This table holds surface energy and mean nearest-neighbour distance for 13 films with (001) faces. The calculations used PET-OMat-S as implemented in UPET.

```
crystal      crystal structure    film  surface energy (J/m²)  mean nearest-neighbour distance (Å)
Te(001)                  Pm-3m   9.6 Å                    0.0                                 3.02
In(001)                 I4/mmm  13.6 Å                    0.4                                 3.33
PtBi2(001)                Pa-3   6.7 Å                    0.5                                 2.74
CoSb2(001)              P2_1/c   5.8 Å                    0.7                                 2.46
YP(001)              rock salt   8.4 Å                    0.7                                 2.79
PdGe(001)                 Pnma  12.4 Å                    1.0                                 2.52
ZrHfO4(001)            P-42_1m  12.9 Å                    1.6                                 2.01
NiSi(001)                 Pnma  11.2 Å                    1.8                                 2.28
MnP(001)                  Pnma  11.7 Å                    1.9                                 2.28
Ni2Pt(001)                Immm   7.7 Å                    2.0                                 2.51
Ni2Cu3(001)               Immm   6.3 Å                    2.4                                 2.43
Ni(001)                    fcc   8.7 Å                    2.4                                 2.45
Fe(001)                    bcc  12.7 Å                    2.7                                 2.45
```

Of all crystals here, In(001) has the largest mean nearest-neighbour distance (3.33 Å) and ZrHfO4(001) the smallest mean nearest-neighbour distance (2.01 Å). The mean nearest-neighbour distance and the surface energy mostly run against each other: a larger mean nearest-neighbour distance usually means a lower surface energy. Ni(001) and ZrHfO4(001) break the trend. With 2.45 Å, the mean nearest-neighbour distance of Ni(001) is larger than the 2.01 Å of ZrHfO4(001). The surface energy of Ni(001) is higher, though: 2.4 J/m² against 1.6 J/m². With 2.46 Å and 2.45 Å, CoSb2(001) and Ni(001) are nearly equal in mean nearest-neighbour distance. Their surface energy is not: 0.7 J/m² versus 2.4 J/m².